For 11 crystals of space group R3 that contain oxygen, band gaps were computed at the LDA level using FLEUR MaX-R8.1 and are summarized in the table. All structures had been relaxed with PBE prior to these calculations. The mean atomic mass column is obtained from composition alone, not from the calculations. It is not established by these calculations that all listed crystals can be synthesised, and some of them exist only as models.

```
crystal	band gap (eV)	mean atomic mass (u)
TiAl3O6	0.0	22.48
Li2TaNbO6	3.5	38.37
K2BiSbO6	1.4	50.49
ScCuSn2O6	0.0	44.19
GaIn2BiO6	1.5	60.43
ZnCdSiGeO6	2.1	37.45
AlCuSn2O6	0.0	42.39
Mn2CdSnO6	0.0	43.70
MgGeSn2O6	1.9	43.03
Sc2AlBiO6	2.5	42.19
Ti3AlO6	0.0	26.66
```

Mean atomic mass varies independently of band gap across the listed crystals, as far as the table shows.